### Volume per atom and density for a set of crystals of space group Imm2

The data set covers 14 crystals of space group Imm2. For each of them it gives the volume per atom and density, calculated with PET-MAD-S 1.6 using UPET.

| crystal | volume per atom (Å³) | density (g/cm³) |
|---|---|---|
| Ga5As3N2 | 17.5 | 5.70 |
| Ti3WCN | 12.6 | 7.77 |
| Al5Sb4P | 27.5 | 3.95 |
| Tl2MoB2 | 17.2 | 10.15 |
| Ga2Te3 | 32.0 | 5.43 |
| Si3Ge | 20.8 | 3.13 |
| Al6GaAs6P | 22.6 | 3.74 |
| HfTiNbN3 | 10.7 | 9.34 |
| HfTiMoN3 | 10.5 | 9.63 |
| Nb2CN | 11.3 | 7.82 |
| Mg2Zn3Te5 | 30.5 | 4.81 |
| Ti2MoCN2 | 9.9 | 6.49 |
| AlIn2Sb2As | 30.6 | 5.21 |
| Ta2CN | 11.1 | 14.46 |

The largest volume per atom in the table belongs to Ga2Te3, at 32.0 Å³, and the smallest to Ti2MoCN2, at 9.9 Å³. Crystals with a larger volume per atom mostly have a lower density, though not every pair follows this.

One exception is Tl2MoB2: its volume per atom is larger than that of Ti2MoCN2 (17.2 Å³ against 9.9 Å³), yet its density is higher, at 10.15 g/cm³ against 6.49 g/cm³. For Tl2MoB2, the larger volume per atom is outweighed by heavier atoms: a mean atomic mass of 105.27 u against 38.62 u for Ti2MoCN2. This is why Tl2MoB2 is the denser of the two. For Nb2CN the volume per atom is 11.3 Å³, for Ta2CN it is 11.1 Å³, almost the same. The density differs clearly, with 7.82 g/cm³ for Nb2CN and 14.46 g/cm³ for Ta2CN.